### Calculated values of longitudinal speed of sound and elastic constant C11: crystals of space group P3m1 that contain carbon

The following values of longitudinal speed of sound and elastic constant C11 for 12 crystals of space group P3m1 that contain carbon are calculated, not measured. The calculations used MACE-MPA-0 as implemented in MACE.

```
crystal,longitudinal speed of sound (km/s),C11 (GPa)
Ge7Sn2C3,3.7,78
In2CS,3.5,86
Ge11C,4.7,126
ZrSiC2,6.4,205
HfTaC,4.5,359
VSi3C4,9.8,363
Si5SnC6,9.7,389
Hf2Mo2CN3,6.1,405
Zr2Hf2CN3,6.6,466
ZrNbWC3,7.6,525
TiNbWC3,7.6,541
HfNbWC3,6.8,547
```

- VSi3C4 has the highest longitudinal speed of sound in the table, at 9.8 km/s, while In2CS has the lowest, at 3.5 km/s.
- As a rule, though not always, a higher longitudinal speed of sound comes with a higher elastic constant C11.
- VSi3C4 does not follow this pattern: its longitudinal speed of sound is higher than that of HfNbWC3 (9.8 km/s against 6.8 km/s), yet its elastic constant C11 is lower (363 GPa against 547 GPa).
- Comparing Si5SnC6 with Zr2Hf2CN3 gives a further exception. Although the longitudinal speed of sound is higher for Si5SnC6 (9.7 km/s) than for Zr2Hf2CN3 (6.6 km/s), the elastic constant C11 of Si5SnC6 (389 GPa) is lower than that of Zr2Hf2CN3 (466 GPa).
- Among the 3 crystals that contain silicon, the longitudinal speed of sound averages 8.6 km/s. Among the remaining crystals it averages 5.7 km/s.

These calculations say nothing about whether every crystal listed can be made, and some of them exist only on paper.